**Longitudinal speed of sound, mean nearest-neighbour distance, refractive index and birefringence for crystals of space group P4/mmm**

We start from a table of 6 crystals of space group P4/mmm. For each one it gives the longitudinal speed of sound, mean nearest-neighbour distance, refractive index and birefringence, as calculated with PBE in Quantum ESPRESSO.

```
crystal,longitudinal speed of sound (km/s),mean nearest-neighbour distance (Å),long-wavelength refractive index,"birefringence, extraordinary less ordinary index"
BaSrF4,4.6,2.5944,1.51,0.00
Li2BrCl,4.3,2.6661,1.78,-0.01
CsRbH2,2.6,3.1282,1.71,-0.01
RbKH2,3.5,2.9426,1.66,0.00
Na2BrCl,3.8,2.9406,1.63,-0.01
RbLiH2,4.1,2.6970,1.81,-0.04
```

Sorting the crystals by longitudinal speed of sound gives exactly the reverse of their order by mean nearest-neighbour distance, without exception.